A computational survey of formation energy and mean nearest-neighbour distance in crystals of space group P-62m that contain germanium

Calculated values of the formation energy and mean nearest-neighbour distance are presented for 10 crystals of space group P-62m that contain germanium. The calculations were carried out with SevenNet at the SevenNet-0 level. The column for mean atomic mass is taken from the formula and is not a result of the calculations.

| crystal | formation energy (eV/atom) | mean nearest-neighbour distance (Å) | mean atomic mass (u) |
|---|---|---|---|
| Pt6SiGe2 | -0.46 | 2.4915 | 149.3 |
| Hf3Fe3Ge2Pb | -0.34 | 2.5687 | 117.3 |
| CoWGe | -0.09 | 2.4068 | 105.1 |
| HfFeGe | -0.60 | 2.5515 | 102.3 |
| Co3W3Si2Ge | -0.30 | 2.3852 | 95.2 |
| Hf3Co3Si2Ge | -0.76 | 2.5138 | 93.5 |
| ScRuGe | -0.83 | 2.6114 | 72.9 |
| ScCuGe | -0.69 | 2.6147 | 60.4 |
| ScNiGe | -0.81 | 2.5782 | 58.8 |
| V10Si3Ge3 | -0.43 | 2.4274 | 50.7 |

In broad terms, the formation energy tends to be lower where the mean nearest-neighbour distance is larger. Hf3Fe3Ge2Pb and Pt6SiGe2 run counter to this tendency. The mean nearest-neighbour distance of Hf3Fe3Ge2Pb (2.5687 Å) exceeds that of Pt6SiGe2 (2.4915 Å), whereas the formation energy of Hf3Fe3Ge2Pb (-0.34 eV/atom) is higher than that of Pt6SiGe2 (-0.46 eV/atom).